The table below lists the mean nearest-neighbour distance and minimum direct gap of 12 crystals that contain silicon, as calculated with HSE06+D3 in VASP 6.6.1. The mean atomic mass is not a calculated result. It follows directly from the chemical formula.

| crystal | structure | mean atomic mass (u) | mean nearest-neighbour distance (Å) | minimum direct gap (eV) |
|---|---|---|---|---|
| SiH3F | P2_1/c | 10 | 1.5038 | 7.64 |
| ScSiS3 | P-31m | 34 | 2.2305 | 1.99 |
| SiSbTe3 | R-3 | 107 | 2.5838 | 1.02 |
| SiBiTe3 | R-3 | 124 | 2.5988 | 1.34 |
| ScSiTe3 | P-31m | 91 | 2.5509 | 1.67 |
| SiF4 | C2/c | 21 | 1.5641 | 10.30 |
| SiTe2 | P2_1/c | 94 | 2.5067 | 2.04 |
| SiS | Cmc2_1 | 30 | 2.1438 | 0.95 |
| Al2Si4O11 | P-1 | 20 | 1.6264 | 6.15 |
| SiH9C3Cl | P2_1/m | 8 | 1.2178 | 7.24 |
| SiH22C16Br6N2F2 | P-1 | 16 | 1.3002 | 3.64 |
| AlSiPS | P3m1 | 30 | 2.2791 | 2.87 |

- Among all entries, SiBiTe3 shows the largest mean nearest-neighbour distance and SiH9C3Cl the smallest mean nearest-neighbour distance, with values of 2.5988 Å and 1.2178 Å respectively.
- For most pairs of crystals in the table, the one whose mean nearest-neighbour distance is larger also has the higher mean atomic mass.
- One exception is SiH3F compared with SiH22C16Br6N2F2. Although the mean nearest-neighbour distance of SiH3F is larger, at 1.5038 Å against 1.3002 Å, its mean atomic mass of 10 u is lower than the 16 u of SiH22C16Br6N2F2.